The table gives formation energy, volume per atom and density for 13 crystals that contain zirconium, calculated with r2SCAN in VASP 6.6.1. Some of these crystals exist only on paper, and calculations like these do not tell whether all of them can be made.

| crystal | structure | formation energy (eV/atom) | volume per atom (Å³) | density (g/cm³) |
|---|---|---|---|---|
| Zr3WO8 | P1 | -3.23 | 11.47 | 7.061 |
| Zr5HfN6 | C2/m | -1.99 | 11.97 | 8.305 |
| Zr7HfN8 | C2/m | -1.99 | 12.00 | 8.035 |
| KSrZrNbO6 | P4_2/mmc | -3.23 | 13.58 | 4.977 |
| Zr3N2 | R-3c | -1.62 | 14.48 | 6.921 |
| BaSrZr2O6 | Pmm2 | -3.62 | 14.59 | 5.730 |
| Zr2TiMoSi8 | Amm2 | -0.46 | 15.39 | 4.954 |
| Zr2Ta5NbSi4 | Cmm2 | -0.64 | 16.77 | 10.667 |
| Zr3Ta3NiGe2 | P-62m | -0.35 | 17.91 | 10.512 |
| Zr5Hf5Pt6 | Amm2 | -0.93 | 19.47 | 13.426 |
| Zr2Ti2SeS7 | Cm | -1.61 | 22.19 | 3.627 |
| Zr2Ge3Pb4C3 | P3m1 | 0.58 | 22.82 | 7.673 |
| ZrTi3Se8 | P-4m2 | -1.17 | 24.21 | 4.954 |

The largest volume per atom is that of ZrTi3Se8, at 24.21 Å³, and the smallest is that of Zr3WO8, at 11.47 Å³. Formation energy and volume per atom tend to rise together in this table.

The tendency fails for Zr2TiMoSi8 and Zr2Ti2SeS7: formation energy -0.46 eV/atom against -1.61 eV/atom, volume per atom 15.39 Å³ against 22.19 Å³. The crystal with the higher formation energy, Zr2TiMoSi8, has the smaller volume per atom. The volume per atom averages 20.60 Å³ among the 3 crystals that contain titanium and 15.51 Å³ among the rest. With formation energy -1.62 eV/atom for Zr3N2 and -1.61 eV/atom for Zr2Ti2SeS7, the two are close, yet their volumes per atom differ clearly: 14.48 Å³ against 22.19 Å³.